Mean nearest-neighbour distance and density for a set of crystals of space group C2/m

For 11 crystals of space group C2/m I calculated the mean nearest-neighbour distance and density with PET-MAD-S 1.6, running the calculations in UPET 0.3.1. The table lists the results. The mean atomic mass is not a result of the calculations. It follows directly from each formula.

<table>
<tr><th>crystal</th><th>mean nearest-neighbour distance (Å)</th><th>mean atomic mass (u)</th><th>density (g/cm³)</th></tr>
<tr><td>YGaO3</td><td>1.92</td><td>41</td><td>5.08</td></tr>
<tr><td>Li5TaO5</td><td>1.96</td><td>27</td><td>4.61</td></tr>
<tr><td>ScAl3Ga2N6</td><td>2.03</td><td>29</td><td>5.31</td></tr>
<tr><td>GaIn3N4</td><td>2.19</td><td>59</td><td>8.25</td></tr>
<tr><td>Sc5InN6</td><td>2.23</td><td>35</td><td>5.10</td></tr>
<tr><td>AlCuIr</td><td>2.52</td><td>94</td><td>11.84</td></tr>
<tr><td>TiGa6W</td><td>2.64</td><td>81</td><td>9.03</td></tr>
<tr><td>RhRu</td><td>2.65</td><td>102</td><td>12.49</td></tr>
<tr><td>SbAsTe2S</td><td>2.69</td><td>97</td><td>5.49</td></tr>
<tr><td>TiW2</td><td>2.72</td><td>139</td><td>14.34</td></tr>
<tr><td>Rb6IBr5</td><td>3.58</td><td>87</td><td>3.89</td></tr>
</table>

The density is highest for TiW2, at 14.34 g/cm³, and lowest for Rb6IBr5, at 3.89 g/cm³. On the whole, a higher mean atomic mass goes with a higher density in this table. Against this tendency, the density of Rb6IBr5 (3.89 g/cm³) is lower than that of ScAl3Ga2N6 (5.31 g/cm³), although Rb6IBr5 has a higher mean atomic mass (87 u against 29 u). Compared with ScAl3Ga2N6, Rb6IBr5 is less dense although its atoms are heavier. Density equals the mean atomic mass divided by the volume per atom, and the volume per atom of Rb6IBr5 is 36.925 Å³, against 9.098 Å³ for ScAl3Ga2N6. That explains it.